The table lists density, formation energy and volume per atom for 9 crystals of space group Pm that contain selenium, calculated with PBEsol in the unnamed plane-wave code. Mean atomic masses are derived from the formulas, not from the calculations.

| crystal | density (g/cm³) | mean atomic mass (u) | formation energy (eV/atom) | volume per atom (Å³) |
|---|---|---|---|---|
| PdPt3TeSe3 | 9.757 | 132.02 | -0.23 | 22.5 |
| SnPb3Te2Se2 | 7.767 | 144.18 | -0.41 | 30.8 |
| Fe2TeSe3 | 7.737 | 79.37 | -0.38 | 17.0 |
| ZrHfTi2Se8 | 6.541 | 83.10 | -1.14 | 21.1 |
| Cd4Te3Se | 5.806 | 113.93 | -0.42 | 32.6 |
| Ge5SnSe6 | 5.792 | 79.64 | -0.27 | 22.8 |
| Zn2CdHgSeS3 | 5.645 | 77.36 | -0.55 | 22.8 |
| Cd4Te2SeS | 5.620 | 101.98 | -0.46 | 30.1 |
| Ag2SeC2SN2 | 3.414 | 47.35 | 0.33 | 23.0 |

Of all entries, PdPt3TeSe3 shows the highest density (9.757 g/cm³) and Ag2SeC2SN2 the lowest (3.414 g/cm³). A higher mean atomic mass mostly goes with a higher density in this table. Compared with Fe2TeSe3, Cd4Te2SeS has a higher mean atomic mass (101.98 u against 79.37 u) but a lower density (5.620 g/cm³ against 7.737 g/cm³), contrary to the tendency. Density is mean atomic mass over volume per atom. For Cd4Te2SeS the volume per atom is 30.1 Å³, for Fe2TeSe3 it is 17.0 Å³. That gap is large enough that Cd4Te2SeS is less dense despite its heavier atoms. The mean density is 4.893 g/cm³ among the 3 crystals that contain sulfur and 7.233 g/cm³ among the rest.